### Calculated longitudinal speed of sound, transverse speed of sound and bulk modulus of crystals of space group P2/m that contain platinum

This table gives calculated values of the longitudinal speed of sound, transverse speed of sound and bulk modulus for 12 crystals of space group P2/m that contain platinum. The calculations used PET-OMat-S as implemented in UPET 0.3.1.

```
crystal,longitudinal speed of sound (km/s),transverse speed of sound (km/s),bulk modulus (GPa)
CoNi2Pt3,4.5,2.4,194.24
FeNi2Pt3,4.3,2.5,162.56
Co3Ni4Pt,5.3,2.9,186.39
Au3Pd2Pt2Rh,3.8,1.6,175.81
FeNiPdPt,5.3,2.7,234.86
Mn3Co2Ni4Pt3,5.0,2.6,188.08
MnFe2Pt3,4.4,2.3,178.15
PdPtTe2S2,3.2,1.8,45.71
Ag2Au2Pt,3.4,1.4,132.64
CoNiPt,4.8,2.6,196.95
CdAuPdPt,3.6,1.6,143.71
Fe2Ni8PdPt,5.2,2.8,170.98
```

Of the crystals in the table, FeNiPdPt has the highest bulk modulus at 234.86 GPa, and PdPtTe2S2 has the lowest, at 45.71 GPa. As a rule, the crystals with the higher longitudinal speed of sound are also those whose bulk modulus is higher. Co3Ni4Pt and CoNiPt go against this tendency. The longitudinal speed of sound of Co3Ni4Pt is higher (5.3 km/s against 4.8 km/s), while its bulk modulus is lower: 186.39 GPa against 196.95 GPa. The 7 crystals that contain nickel have a mean bulk modulus of 190.58 GPa, compared with 135.20 GPa for the others. Some of the crystals considered here exist only on paper, and calculations like these do not show whether all of them can be made.